**Minimum optical phonon frequency and volume per atom of crystals of space group Fm-3m that contain tin**

The table below lists the minimum optical phonon frequency and volume per atom of 11 crystals of space group Fm-3m that contain tin, calculated with PET-OMat-S in UPET 0.3.1.

```
crystal    min. optical phonon at Γ (cm⁻¹)  volume per atom (Å³)
Ti2SnPbO6                           −198.5                  12.4
Ni3Sn                                160.6                  13.0
Ba2TiSnO6                            117.6                  13.9
Sr2ZrSnO6                           −158.1                  14.2
Au3Sn                                 68.0                  19.8
Hf3Sn                                 86.2                  21.6
Zr3Sn                                122.1                  22.2
Ca6SnBiN2                             78.9                  23.6
YSn3                                  64.5                  28.0
SnPb3                                 52.2                  31.2
Cs2SnCl6                              37.3                  34.6
```

The largest volume per atom in the table belongs to Cs2SnCl6, with 34.6 Å³. The smallest belongs to Ti2SnPbO6, with 12.4 Å³. Knowing the minimum optical phonon frequency of a crystal in this table says little about its volume per atom.

A phonon frequency reported as negative in the table is an imaginary frequency. We conclude that the structure cannot be stable in the form considered.